Using Quantum ESPRESSO with PBE, we computed the density and lattice parameter c of 10 crystals of space group I-4 that contain selenium, and the table reports the results.

| crystal | density (g/cm³) | c (Å) |
|---|---|---|
| CaLa4ZnSe8 | 5.80 | 9.349 |
| La4ZnHgSe8 | 5.32 | 9.086 |
| Au2GePbSe4 | 7.07 | 12.733 |
| Cu2GePbSe4 | 5.76 | 12.032 |
| SrLa4HgSe8 | 6.38 | 9.329 |
| CaLa4CdSe8 | 5.96 | 9.263 |
| La4MgHgSe8 | 6.28 | 9.410 |
| GaInCdSe4 | 5.16 | 11.541 |
| CaLa4HgSe8 | 6.31 | 9.301 |
| KIn2AgSe4 | 4.49 | 11.024 |

The values of the density span a range between KIn2AgSe4, at 4.49 g/cm³, and Au2GePbSe4, at 7.07 g/cm³. No systematic connection between the density and the lattice parameter c is apparent in these results. A similar density does not imply a similar lattice parameter c, as CaLa4ZnSe8 and Cu2GePbSe4 show: 5.80 g/cm³ and 5.76 g/cm³ in density, but 9.349 Å and 12.032 Å in lattice parameter c. For CaLa4ZnSe8 5.80 g/cm³, CaLa4CdSe8 5.96 g/cm³, CaLa4HgSe8 6.31 g/cm³, which varies one element down a group of the periodic table, each step raises the density.